### Calculated density and volume per atom of crystals of two elements

Below are 13 crystals of two elements. The density and volume per atom shown for them are PBEsol results from ABINIT 10.8.3. The mean atomic mass is not a calculated result. It follows directly from the formula.

```
crystal  structure  mean atomic mass (u)  density (g/cm³)  volume per atom (Å³)
Ta2H          C222                 121.0             15.9                  12.7
WSi2        P6_222                  80.0             10.0                  13.3
Mo2C         P-3m1                  68.0              9.2                  12.3
YbS      rock salt                 102.6              8.2                  20.8
NbAs2         C2/m                  80.9              7.6                  17.7
HfS2     CdI2 type                  80.9              6.0                  22.2
SnS      rock salt                  75.4              5.3                  23.5
LaP      rock salt                  84.9              5.3                  26.7
TiSe        P4/nmm                  63.4              4.7                  22.6
BaSi2    CdI2 type                  64.5              4.4                  24.5
MgTe      wurtzite                  76.0              3.8                  33.5
KCl      CsCl type                  37.3              2.4                  26.1
SiO2      P4_12_12                  20.0              2.2                  15.0
```

The density and the volume per atom tend to go opposite ways. A higher density usually comes with a smaller volume per atom. There can be exceptions. Compare LaP with SiO2. The density is 5.3 g/cm³ for LaP and 2.2 g/cm³ for SiO2. The volume per atom is 26.7 Å³ for LaP and 15.0 Å³ for SiO2. So here the trend breaks, since the volume per atom of LaP is larger. Here LaP beats SiO2 in density. Its volume per atom is larger, so that cannot be it. Its atoms are heavier, at 84.9 u on average against 20.0 u. Since density is mean atomic mass over volume per atom, that settles it. In the table, MgTe has the largest volume per atom. That value is 33.5 Å³. At the other end sits Mo2C, with 12.3 Å³.